# Computed mean nearest-neighbour distance and electronic permittivity of crystals of three elements

The following 7 crystals of three elements were calculated with PBEsol. The program was VASP 6.6.1. The table shows their mean nearest-neighbour distance and electronic permittivity.

| crystal | mean nearest-neighbour distance (Å) | electronic relative permittivity |
|---|---|---|
| Ge2SnO6 (C2) | 1.78 | 3.4 |
| HfGe3O8 (P2/m) | 1.92 | 4.6 |
| Li8TiO6 (R-3) | 1.92 | 3.8 |
| Sc3AlN4 (P-43m) | 2.00 | 6.4 |
| BaTiO3 (Amm2) | 2.07 | 6.0 |
| ZrHfO4 (P2_1) | 2.08 | 5.1 |
| Al2AsP (Pmc2_1) | 2.39 | 9.0 |

- On the whole, the mean nearest-neighbour distance is larger where the electronic permittivity is higher. This is a tendency, not a law.
- Sc3AlN4 is an exception. Its electronic permittivity is higher than that of ZrHfO4 (6.4 against 5.1). Yet its mean nearest-neighbour distance, 2.00 Å, is smaller than that of ZrHfO4, 2.08 Å.
- Of all entries, Al2AsP has the largest mean nearest-neighbour distance (2.39 Å). At the other end stands Ge2SnO6, with 1.78 Å.